The table below lists 10 point defects in crystals that contain aluminium with their change in volume per atom and distance to the site's neighbours, all calculated with PET-OMAD-S in UPET 0.3.1.

| crystal | crystal structure | defect | change in volume (%) | mean distance to neighbours (Å) |
|---|---|---|---|---|
| Sc2Al2InN5 | R3m | Ge-doped, cell of 40 atoms | -1.2 | 2.126 |
| Al3In4Sb7 | Cm | Ge-doped, cell of 42 atoms | -0.8 | 2.598 |
| AlGa3Sb2As2 | R3m | 25% Ge | 0.1 | 2.497 |
| TiAlCu | P3m1 | 25% Zn | 1.7 | 2.731 |
| LiAlO2 | Pna2_1 | Cd-doped, cell of 32 atoms | 4.4 | 2.213 |
| Ti3AlC | Pm-3m | Zn-doped, cell of 40 atoms | -0.2 | 2.917 |
| AlW3C2 | P6_3/mmc | 5.56% Cr | -0.8 | 1.977 |
| Ba3Al2Si2 | Immm | 10% Ge | 0.2 | 2.564 |
| AlBP2 | C2/m | 12.5% Ge | 0.9 | 2.033 |
| Sc5Al2N7 | R-3m | 14.3% O | 0.1 | 2.240 |

Knowing the distance to the site's neighbours of a crystal here tells us little about its change in volume per atom. For the change in volume per atom, the two extremes are Cd-doped LiAlO2, at 4.4 %, and Ge-doped Sc2Al2InN5, at -1.2 %. Although Cd-doped LiAlO2 and Sc5Al2N7 with 14.3% O share nearly the same distance to the site's neighbours, 2.213 Å and 2.240 Å, they differ clearly in change in volume per atom, which is 4.4 % for Cd-doped LiAlO2 and 0.1 % for Sc5Al2N7 with 14.3% O.